### Calculated interlayer binding energy and minimum direct gap for sheets that contain indium

What you see in the table are the interlayer binding energy and minimum direct gap of 11 sheets that contain indium, calculated with PBE+D3(BJ) using VASP.

```
crystal                            form  binding energy of the two layers (J/m²)  minimum direct gap (eV)
ScInTe2S            parallel, S over In                                    0.351                    1.040
In2SeS       parallel, Se over a hollow                                    0.292                    1.220
GaInTe2   turned 180°, Te over a hollow                                    0.312                    0.847
GaInSeS          turned 180°, S over Se                                    0.189                    1.388
GaInTeS    turned 180°, S over a hollow                                    0.302                    1.029
InTe            turned 180°, Te over Te                                    0.174                    1.228
InSe      turned 180°, Se over a hollow                                    0.300                    1.053
GaInS2              parallel, S over In                                    0.288                    1.500
In2S3                parallel, S over S                                    0.207                    1.106
AlInCdS4    parallel, S over a deeper S                                    0.278                    0.886
GaInSe2   turned 180°, Se over a hollow                                    0.297                    1.061
```

The interlayer binding energy spans from 0.174 J/m² for InTe up to 0.351 J/m² for ScInTe2S. Roughly speaking, the crystals with the larger minimum direct gap are the ones with the lower interlayer binding energy, though there are exceptions. One pair that breaks the pattern is InSe and AlInCdS4. The minimum direct gap of InSe is 1.053 eV and that of AlInCdS4 is 0.886 eV, yet the interlayer binding energy of InSe, 0.300 J/m², is higher than the 0.278 J/m² of AlInCdS4. For In2SeS and InTe the minimum direct gap is almost equal, 1.220 eV versus 1.228 eV. The interlayer binding energy is not: 0.292 J/m² versus 0.174 J/m².